Here are 13 crystals that contain germanium. We calculated their minimum direct gaps with r2SCAN+D3(BJ), using GPAW. Structures first, then these numbers. The structures were relaxed with r2SCAN. Don't count the mean atomic mass as a result. It comes from the formula alone.

| crystal | structure | minimum direct gap (eV) | mean atomic mass (u) |
|---|---|---|---|
| CsGeIBr2 | P4/mmm | 0.6 | 98.45 |
| CdCu2GeSe4 | I-42m | 0.1 | 78.50 |
| SiGe3 | P-4m2 | 0.9 | 61.49 |
| GeSnSeS3 | Ima2 | 0.5 | 61.08 |
| CdGeN2 | I-42d | 1.2 | 53.26 |
| LiAgGeS3 | P2_1 | 2.1 | 47.27 |
| SrGeTeO6 | P312 | 4.2 | 42.65 |
| Mg2Ge | antifluorite | 1.7 | 40.41 |
| GeO2 | rutile | 2.3 | 34.88 |
| GeO2 | I-42d | 4.8 | 34.88 |
| SiGe3O8 | R-3 | 2.4 | 31.16 |
| Na2GeO3 | Cmc2_1 | 4.1 | 27.77 |
| BeGeN2 | I-42d | 3.8 | 27.41 |

For the minimum direct gap, the two ends are GeO2 (I-42d) at 4.8 eV and CdCu2GeSe4 at 0.1 eV. Put the mean atomic mass next to the minimum direct gap. Mostly, when one goes up, the other goes down.

Here's an exception. The mean atomic mass of SrGeTeO6, 42.65 u, is higher than the 31.16 u of SiGe3O8. Even so, the minimum direct gap of SrGeTeO6 is larger: 4.2 eV, where SiGe3O8 has 2.4 eV. Split the table. The 5 crystals that contain oxygen have a mean minimum direct gap of 3.6 eV. The others have 1.4 eV.